# Values of volume per atom, density, bulk modulus and elastic constant C11 obtained for crystals that contain oxygen

The table below lists the volume per atom, density, bulk modulus and elastic constant C11 of 13 crystals that contain oxygen, as calculated with r2SCAN+D3(BJ) in VASP 6.6.1.

| crystal | volume per atom (Å³) | density (g/cm³) | bulk modulus (GPa) | C11 (GPa) |
|---|---|---|---|---|
| TeCO (R3m) | 27.0 | 3.193 | 8.0 | 12 |
| BaTl2O2 (R-3m) | 22.4 | 8.568 | 36.7 | 68 |
| SrTl2O2 (R-3m) | 20.7 | 8.490 | 39.4 | 90 |
| Bi2O3 (Fd-3m) | 17.5 | 8.850 | 41.2 | 65 |
| P2O3 (Fd-3m) | 16.4 | 2.220 | 9.2 | 14 |
| TeO2 (rutile) | 14.3 | 6.177 | 165.7 | 185 |
| PbO2 (rutile) | 14.1 | 9.414 | 144.6 | 151 |
| SrSnO3 (cubic perovskite) | 13.3 | 6.346 | 174.1 | 336 |
| CaSnO3 (cubic perovskite) | 12.9 | 5.329 | 178.2 | 347 |
| NiO2 (P6_3mc) | 9.7 | 5.167 | 84.6 | 382 |
| SiO2 (CdI2 type) | 9.3 | 3.573 | 103.5 | 556 |
| MgO (rock salt) | 9.1 | 3.681 | 176.3 | 339 |
| HO (P4_12_12) | 7.2 | 1.951 | 27.1 | 70 |

A higher bulk modulus was usually found in the crystals whose elastic constant C11 was higher. One exception was NiO2, whose elastic constant C11 of 382 GPa was higher than the 185 GPa of TeO2, while its bulk modulus, 84.6 GPa, was lower than that of TeO2, 165.7 GPa. The highest elastic constant C11 in the table was that of SiO2 (556 GPa), and the lowest was that of TeCO (12 GPa).